The table below lists the density and volume per atom of 14 crystals of space group I4_1/amd, as calculated with PET-OMat-S in UPET 0.3.1. No calculation is needed for the mean atomic mass, since it follows from the formula alone.

```
crystal  density (g/cm³)  volume per atom (Å³)  mean atomic mass (u)
WMo                 14.5                 15.98                   140
NbW                 13.4                 17.09                   138
HfO2                 8.2                 14.14                    70
HfSnO4               7.6                 13.24                    60
ScCd2                6.8                 22.01                    90
HfTiO4               6.5                 12.34                    48
Cu4O3                5.9                 12.22                    43
LiGaO2               5.0                  9.05                    27
YAlN2                5.0                 12.00                    36
ZrO2                 4.7                 14.59                    41
Mn2AlO4              4.4                 10.91                    29
MgZnF4               4.3                 10.68                    28
TiO2                 3.8                 11.72                    27
ScVO4                3.6                 12.19                    27
```

The two properties tend to move together: where the volume per atom is larger, the mean atomic mass is usually higher too. Not every pair fits the tendency. The volume per atom of ScVO4 (12.19 Å³) is larger than that of Mn2AlO4 (10.91 Å³), but the mean atomic mass of ScVO4, 27 u, is lower than the 29 u found for Mn2AlO4.